Calculated volume per atom and density of states near the Fermi level of crystals that contain silver

Using GPAW 26.7.0 with LDA, the volume per atom and density of states near the Fermi level were calculated for 11 crystals that contain silver, and the table below gives the values.

| crystal | structure | volume per atom (Å³) | DOS within 0.2 eV of the Fermi level (states/eV per atom) |
|---|---|---|---|
| Al2NiAg | Heusler | 13.34 | 0.23 |
| NaAg2 | cubic Laves | 19.16 | 0.26 |
| TiAgRhRu | F-43m | 14.27 | 1.28 |
| Ag2Cl3 | R-3c | 20.91 | 0.97 |
| TaAgIrMo | Pmm2 | 15.20 | 0.73 |
| CdAg | Fd-3m | 17.35 | 0.24 |
| TiAl2Ag | P-6m2 | 15.62 | 0.47 |
| Ag2O3 | Pn-3m | 12.00 | 0.70 |
| AlAg | P-3m1 | 15.84 | 0.31 |
| SrZn2Ag2 | I4/mmm | 19.96 | 0.45 |
| LiAg | I4_1/amd | 14.81 | 0.31 |

Within this set, the density of states near the Fermi level and the volume per atom do not follow each other in any clear way. The density of states near the Fermi level spans from 0.23 states/eV per atom for Al2NiAg up to 1.28 states/eV per atom for TiAgRhRu.